### Crystals of space group R32 compared by band gaps

We calculate the band gaps of 8 crystals of space group R32. We use PBE+D3(BJ) and run the calculations in GPAW. The table below shows the results. All structures are first relaxed with PBEsol. Only then do we compute the values. Mean atomic mass is a property of the formula. It is not an output of the calculations.

| crystal | band gap (eV) | mean atomic mass (u) |
|---|---|---|
| Au5Sb | 0.000 | 184 |
| Al7Te10 | 1.464 | 86 |
| Al3GaO6 | 4.841 | 25 |
| LiBe2BO3F2 | 6.294 | 14 |
| AlGaO3 | 4.054 | 29 |
| AlInO3 | 2.592 | 38 |
| Mg6P3BrCl2 | 1.094 | 32 |
| KBe2BO3F2 | 6.289 | 17 |

The band gap of LiBe2BO3F2 is 6.294 eV. This is the largest value here. The smallest value belongs to Au5Sb, at 0.000 eV. Crystals with a higher mean atomic mass mostly have a smaller band gap. An exception is Al7Te10 against Mg6P3BrCl2: Al7Te10 has the higher mean atomic mass of the two (86 u against 32 u), yet its band gap of 1.464 eV is larger than that of Mg6P3BrCl2 (1.094 eV). The mean band gap is 4.814 eV for the 5 crystals that contain oxygen and 0.853 eV for all others.